# Maximum shift of a host atom, defect formation energy and outward shift of the neighbours of point defects in crystals that contain titanium

For 14 point defects in crystals that contain titanium, the maximum shift of a host atom, defect formation energy and outward shift of the neighbours were calculated with PET-OMat-S in UPET and are given in the table.

| crystal | crystal structure | defect | max. shift of a host atom (Å) | defect formation energy (eV) | mean outward shift of neighbours (Å) |
|---|---|---|---|---|---|
| HfTi2CN2 | I4/mmm | Ti vacancy, cell of 29 atoms | 0.1 | 3.818 | 0.11 |
| TiTa2NbCo8 | P3m1 | Ta vacancy (next to 12 Co, 3 Nb and 1 Ti), cell of 35 atoms | 0.3 | 2.381 | −0.04 |
| Ti3NbAl2C2 | P3m1 | C vacancy (next to 6 Ti), cell of 31 atoms | 0.1 | 2.937 | 0.06 |
| HfTiVN3 | P3m1 | V vacancy, cell of 23 atoms | 0.1 | 1.260 | 0.06 |
| ZrTiSi4 | F222 | Ti-on-Zr antisite, cell of 36 atoms | 0.1 | −0.096 | −0.06 |
| Hf2Ti2C3N | R3m | C-on-N antisite, cell of 32 atoms | 0.0 | 1.894 | −0.01 |
| Ti2AlCu | Pmmm | Cu-on-Al antisite, cell of 32 atoms | 0.0 | 0.827 | −0.02 |
| TiSi | Pnma | Ti-on-Si antisite, cell of 32 atoms | 0.2 | 0.893 | 0.05 |
| Hf2TiCN2 | P-3m1 | C vacancy, cell of 23 atoms | 0.1 | 1.887 | 0.05 |
| HfTiN | Pmn2_1 | Ti-on-Hf antisite, cell of 24 atoms | 0.1 | −0.048 | −0.05 |
| ZrHf6TiC2N6 | Pm | C vacancy (site 1 of 2), cell of 31 atoms | 0.1 | 2.049 | 0.06 |
| TiC | P6_3/mmc | Ti vacancy, cell of 31 atoms | 0.1 | 7.123 | 0.10 |
| ZrHfTi2N4 | Pmm2 | Hf vacancy, cell of 31 atoms | 0.1 | 3.556 | 0.10 |
| Zr2TiSnS8 | C2/m | Sn-on-S antisite (next to 1 Sn and 2 Zr), cell of 24 atoms | 0.6 | 0.743 | 0.04 |

The defect formation energy and the outward shift of the neighbours tend to rise together across the table. An exception appears when the Ta vacancy in TiTa2NbCo8 is compared with the Ti-on-Si antisite in TiSi. With a defect formation energy of 2.381 eV against 0.893 eV, the Ta vacancy in TiTa2NbCo8 has the higher defect formation energy, while its outward shift of the neighbours (−0.04 Å) is smaller than that of the Ti-on-Si antisite in TiSi (0.05 Å). Averaged over the 6 crystals that contain carbon, the defect formation energy is 3.285 eV. The remaining crystals average 1.190 eV. The Ti vacancy in TiC has the highest defect formation energy in the set, 7.123 eV, while the Ti-on-Zr antisite in ZrTiSi4 has the lowest defect formation energy, −0.096 eV.